This table holds calculated density, formation energy and mean nearest-neighbour distance for 9 crystals of space group P3m1 that contain arsenic. The method was r2SCAN, run in VASP 6.6.1. The column of mean atomic mass is not output of the calculations. It is taken from the formula.

```
crystal      density (g/cm³)  mean atomic mass (u)  formation energy (eV/atom)  mean nearest-neighbour distance (Å)
AlIn2Sb2As               5.1                 95.84                      -0.298                               2.6456
AlGa5As2N4               5.5                 48.46                      -0.329                               2.0185
AlGaAsN                  4.7                 46.41                      -0.366                               2.0586
Al5GaAs3P3               3.3                 43.53                      -0.650                               2.3951
AlGa7Sb4As4              5.2                 81.36                      -0.296                               2.5142
InB5Sb4As2               5.9                 67.15                       0.266                               2.2277
Al6AsPN4                 3.3                 26.98                      -0.992                               1.9849
In6Sb5As                 5.6                114.39                      -0.255                               2.7884
GaB5As3P3                4.4                 36.79                      -0.154                               2.0404
```

InB5Sb4As2 has the highest formation energy in the table, at 0.266 eV/atom. Al6AsPN4 has the lowest, at -0.992 eV/atom. Crystals with a higher formation energy mostly have a higher density as well.

GaB5As3P3 is an exception. Its formation energy is higher than that of AlGa5As2N4, -0.154 eV/atom against -0.329 eV/atom. Yet its density is lower, 4.4 g/cm³ against 5.5 g/cm³. Averaged over the 6 crystals that contain aluminium, the formation energy is -0.488 eV/atom. Averaged over the others, it is -0.048 eV/atom.